Table of calculated electron affinity, band gap and ionisation energy: films that contain aluminium

Listed below are the electron affinity, band gap and ionisation energy of 12 films that contain aluminium, as calculated with rSCAN in VASP. Prior to these calculations, the structures were relaxed with r2SCAN.

| crystal | crystal structure | film | electron affinity (eV) | band gap (eV) | ionisation energy (eV) |
|---|---|---|---|---|---|
| AlN(10-10) | wurtzite | 16.2 Å | 2.67 | 3.21 | 5.9 |
| ScAlN2(11-20) | R3m | 9.8 Å | 2.09 | 2.31 | 4.4 |
| Al4As3P(010) | Cm | 9.9 Å | 3.81 | 2.01 | 5.8 |
| GaAlN2(11-20) | P3m1 | 4.7 Å | 3.76 | 1.93 | 5.7 |
| Al3AsPN(11-20) | P3m1 | 7.3 Å | 3.89 | 1.68 | 5.6 |
| AlBN2(11-20) | R3m | 4.3 Å | 3.46 | 1.58 | 5.0 |
| InAlSb2(11-20) | P3m1 | 8.9 Å | 3.90 | 1.27 | 5.2 |
| AlB3P2N2(010) | Cm | 7.6 Å | 4.01 | 1.03 | 5.0 |
| AlIn2Sb3(100) | I-4m2 | 9.1 Å | 3.94 | 0.97 | 4.9 |
| Al3Sb2As(010) | Imm2 | 19.1 Å | 4.29 | 0.89 | 5.2 |
| Al2GaSb2As(010) | Imm2 | 12.7 Å | 4.34 | 0.72 | 5.1 |
| Al4CO4(110) | Cmc2_1 | 9.6 Å | 3.93 | 0.28 | 4.2 |

In most cases, the electron affinity is smaller where the band gap is larger. Counter to the trend, Al4As3P(010) shows an electron affinity of 3.81 eV, which is larger than the 3.46 eV found for AlBN2(11-20), even though Al4As3P(010) has the larger band gap (2.01 eV against 1.58 eV). AlB3P2N2(010) and Al4CO4(110) likewise run counter to the trend, since for AlB3P2N2(010) a larger band gap (1.03 eV versus 0.28 eV) is accompanied by a larger electron affinity (4.01 eV versus 3.93 eV).